### Computed values for crystals of space group P4mm that contain nitrogen: minimum optical phonon frequency and lattice parameter a

Below, 12 crystals of space group P4mm that contain nitrogen are compared by their minimum optical phonon frequency and lattice parameter a, each calculated with PET-MAD-S 1.6 as implemented in UPET.

| crystal | min. optical phonon at Γ (cm⁻¹) | a (Å) |
|---|---|---|
| Nb2Si2CN | 120 | 3.17 |
| Zr2Nb2CN | 115 | 3.15 |
| YSc2InN4 | 114 | 3.29 |
| HfTi2NbN4 | 85 | 3.09 |
| Ba2VSbN4 | 82 | 4.09 |
| Ti2TaWN2 | 80 | 3.05 |
| Zr3Nb3C2N4 | 70 | 3.21 |
| ZrHfN2 | 65 | 3.22 |
| Ba2Zr2N3F3 | 61 | 4.33 |
| Ta3WMo4N4 | 58 | 3.08 |
| Sc3Al2InN6 | -121 | 3.13 |
| Sc2AlInN4 | -181 | 3.16 |

No obvious connection between the lattice parameter a and the minimum optical phonon frequency emerges from these values. Of all entries, Nb2Si2CN shows the highest minimum optical phonon frequency, 120 cm⁻¹, and Sc2AlInN4 the lowest, -181 cm⁻¹. The lattice parameter a of Nb2Si2CN, 3.17 Å, is close to that of Sc2AlInN4, 3.16 Å. Their minimum optical phonon frequency values, however, are clearly apart (120 cm⁻¹ for Nb2Si2CN and -181 cm⁻¹ for Sc2AlInN4). The 3 crystals that contain indium have a mean minimum optical phonon frequency of -63 cm⁻¹, compared with 82 cm⁻¹ for the rest. The phonon frequencies below follow the usual convention, with imaginary frequencies written as negative numbers. A structure with such a value is not stable in the form shown.